## Computed distance to the site's neighbours and substitution energy: point defects in crystals that contain tin

Below are distance to the site's neighbours and substitution energy of 13 point defects in crystals that contain tin, all computed with PBE using the unnamed plane-wave code.

| crystal | crystal structure | defect | mean distance to neighbours (Å) | substitution energy (eV) |
|---|---|---|---|---|
| Si3Ge2SnN8 | Pm | Al-doped, cell of 42 atoms | 1.9067 | 0.546 |
| SnGeSiC | R3m | P-doped, cell of 28 atoms | 2.2617 | -0.989 |
| Si3Ge3Sn2C2 | Cm | In-doped, cell of 30 atoms | 2.2805 | -0.071 |
| SiGe4Sn3 | P-43m | Al-doped, cell of 32 atoms | 2.5163 | 0.012 |
| ZnSnP2 | P-4m2 | Ge-doped, cell of 32 atoms | 2.5420 | 1.188 |
| Si5Sn | P3m1 | As-doped, cell of 24 atoms | 2.5699 | 0.334 |
| SiSn | R3m | Ge-doped, cell of 30 atoms | 2.6723 | -0.221 |
| Si7Sn | P-43m | Bi-doped, cell of 32 atoms | 2.7050 | 1.387 |
| Si4GeSn3 | P2 | Sb-doped, cell of 32 atoms | 2.7363 | 0.335 |
| CuAu3Sn4 | P-3m1 | In-doped, cell of 32 atoms | 2.8460 | -0.030 |
| Ag6SnSb | Pmm2 | Al-doped, cell of 32 atoms | 2.9354 | -0.054 |
| Li3Ag3Sn2 | Pmm2 | In-doped, cell of 32 atoms | 2.9776 | 0.220 |
| InAg6Sn | Pmm2 | Mg-doped, cell of 32 atoms | 3.0270 | -0.747 |

The largest distance to the site's neighbours belongs to Mg-doped InAg6Sn (3.0270 Å), the smallest to Al-doped Si3Ge2SnN8 (1.9067 Å). In this set, the distance to the site's neighbours does not follow the substitution energy in any clear way. The 3 crystals that contain silver have a mean distance to the site's neighbours of 2.9800 Å, the others one of 2.5037 Å.